### Computed density of states near the Fermi level, maximum shift of a host atom and defect formation energy of selected point defects in crystals that contain germanium

For 11 point defects in crystals that contain germanium, the density of states near the Fermi level, maximum shift of a host atom and defect formation energy given below were obtained from r2SCAN calculations performed in the unnamed plane-wave code.

| crystal | crystal structure | defect | DOS within 0.4 eV of the Fermi level (states/eV per atom) | max. shift of a host atom (Å) | defect formation energy (eV) |
|---|---|---|---|---|---|
| Si2GeC | P3m1 | Ge vacancy, cell of 35 atoms | 0.128 | 0.52 | −0.803 |
| Ge7Pb | Pmm2 | Li interstitial, cell of 33 atoms | 0.130 | 0.09 | 0.050 |
| SiGeSn2 | P3m1 | Sn-on-Ge antisite (next to 1 Si and 3 Sn), cell of 32 atoms | 0.110 | 0.16 | 0.289 |
| Si3Ge3Sn2 | Pm | Sn-on-Si antisite (next to 1 Ge and 3 Sn), cell of 32 atoms | 0.076 | 0.17 | 0.415 |
| Pd5GeSn | P4/mmm | Pd-on-Sn antisite, cell of 28 atoms | 0.365 | 0.03 | 1.945 |
| Ta2W2Si7Ge | Cm | N interstitial, cell of 37 atoms | 0.239 | 0.16 | 1.985 |
| ScAgGe | P-62m | Ag-on-Ge antisite (next to 3 Ag and 6 Sc), cell of 27 atoms | 0.373 | 0.08 | 2.259 |
| Pt4Si3Ge | Pm | Si-on-Pt antisite (site 4 of 4), cell of 32 atoms | 0.277 | 0.22 | 3.219 |
| LaCuAuGe2 | I-4m2 | La interstitial, cell of 26 atoms | 0.304 | 2.58 | 3.615 |
| GeSn | zinc blende | Sn interstitial, cell of 33 atoms | 0.231 | 0.14 | 3.722 |
| Hf3Ge2 | P4/mbm | Hf interstitial, cell of 41 atoms | 0.467 | 0.74 | 6.415 |

A higher defect formation energy generally goes with a higher density of states near the Fermi level in this set. The Sn interstitial in GeSn and the Pd-on-Sn antisite in Pd5GeSn run counter to this trend. The defect formation energy is 3.722 eV for the Sn interstitial in GeSn and 1.945 eV for the Pd-on-Sn antisite in Pd5GeSn, whereas the density of states near the Fermi level is 0.231 states/eV per atom and 0.365 states/eV per atom, so that the density of states near the Fermi level of the Sn interstitial in GeSn is lower despite its higher defect formation energy. For the 5 crystals that contain silicon, the density of states near the Fermi level averages 0.166 states/eV per atom. The other crystals average 0.312 states/eV per atom.

Defect energies are for neutral defects, with atoms exchanged against the pure elements.